**Computed minimum direct gaps for crystals of three elements**

We calculated the minimum direct gaps of 11 crystals of three elements with TPSS, using VASP 6.6.1, and collect the results here. Before these calculations, all structures had been relaxed with PBE. The mean atomic mass is included for reference and follows from the formula, not from any calculation.

```
crystal     structure  mean atomic mass (u)  minimum direct gap (eV)
TiSiO4           Cmmm                 23.32                      1.2
Na2NiO2          Immm                 27.33                      1.2
Y2Si2O7          C2/m                 31.45                      5.1
SrLiN        P4_2/mmc                 36.19                      0.8
MgZn4O5           R3m                 36.58                      0.9
SiSn3O8           R-3                 42.68                      1.2
La4Si3O12         R-3                 43.78                      4.2
Zn4SeS3          P3m1                 54.58                      1.6
HfWO5            I4mm                 63.19                      1.6
PdPBr      P2_12_12_1                 72.43                      0.4
La2TeO2        I4/mmm                 87.48                      2.2
```

- The minimum direct gap is largest for Y2Si2O7, with 5.1 eV, and smallest for PdPBr, with 0.4 eV.
- The mean atomic mass and the minimum direct gap do not show any clear connection across these crystals.
- The mean minimum direct gap is 2.9 eV for the 4 crystals that contain silicon and 1.2 eV for all others.